Below are 7 crystals of space group P2/m that contain nitrogen with their formation energy, lattice parameter b and lattice parameter a. The values come from PBE calculations run in VASP 6.6.1. The mean atomic mass comes from the formula alone, not from the calculations.

| crystal | formation energy (eV/atom) | b (Å) | mean atomic mass (u) | a (Å) |
|---|---|---|---|---|
| WMoN | -0.1791 | 2.895 | 98 | 5.029 |
| Al3WN4 | -0.6535 | 2.824 | 40 | 5.081 |
| Ti2TaNbN4 | -1.3588 | 3.055 | 53 | 5.303 |
| HfTiNb2N4 | -1.3886 | 3.116 | 59 | 5.376 |
| ZrHf2NbN4 | -1.5865 | 3.192 | 75 | 5.530 |
| Zr2TiN3 | -1.7022 | 3.179 | 45 | 5.512 |
| Hf2TiN3 | -1.7341 | 3.153 | 74 | 5.469 |

The lattice parameter a ranges from 5.029 Å for WMoN to 5.530 Å for ZrHf2NbN4. In most pairs of crystals, the one with the larger lattice parameter b also has the larger lattice parameter a. Not every crystal fits. WMoN has the larger lattice parameter b (2.895 Å, against 2.824 Å for Al3WN4) but the smaller lattice parameter a (5.029 Å, against 5.081 Å).